For 13 films that contain scandium, the ionisation energy, electron affinity and minimum direct gap come from calculations with HSE06 in VASP. The table collects them. All structures come from an earlier relaxation with PBE.

| crystal | crystal structure | film | ionisation energy (eV) | electron affinity (eV) | minimum direct gap (eV) |
|---|---|---|---|---|---|
| ScAlN2(10-10) | R-3m | 4.4 Å | 4.0 | 2.936 | 1.0 |
| YScN2(110) | P4/mmm | 7.1 Å | 3.7 | 2.551 | 1.2 |
| YSc2N3(010) | Immm | 7.0 Å | 3.9 | 2.660 | 1.2 |
| ScInN2(11-20) | R-3m | 9.9 Å | 4.8 | 3.523 | 1.3 |
| Sc4AlInN6(010) | Cmmm | 20.2 Å | 4.4 | 2.919 | 1.5 |
| Sc2GeTe2Se2(010) | Imm2 | 8.7 Å | 5.3 | 3.816 | 1.5 |
| Sc3Al2InN6(11-20) | – | 9 Å, In at the surface | 4.3 | 2.889 | 1.5 |
| Y3Sc2InN6(010) | – | 7 Å, Y at the surface | 3.9 | 2.080 | 1.9 |
| ScCuS2(11-20) | P3m1 | 9.4 Å | 5.6 | 3.438 | 2.2 |
| ScTlS2(11-20) | P6_3/mmc | 9.5 Å | 4.6 | 2.383 | 2.3 |
| ScGaN2(11-20) | P3m1 | 8.5 Å | 5.0 | 2.183 | 2.8 |
| KScBr4(010) | Cmmm | 5.3 Å | 7.4 | 3.334 | 4.1 |
| ScAl3O6(10-10) | P-3m1 | 10.9 Å | 7.3 | 2.650 | 4.7 |

The minimum direct gap is largest for ScAl3O6(10-10) (4.7 eV) and smallest for ScAlN2(10-10) (1.0 eV). As a tendency, the minimum direct gap is larger in crystals whose ionisation energy is higher. ScInN2(11-20) and Y3Sc2InN6(010) go against this. ScInN2(11-20) has a higher ionisation energy (4.8 eV against 3.9 eV), yet its minimum direct gap is smaller (1.3 eV against 1.9 eV). The mean minimum direct gap is 1.6 eV for the 8 crystals that contain nitrogen, and 3.0 eV for the others.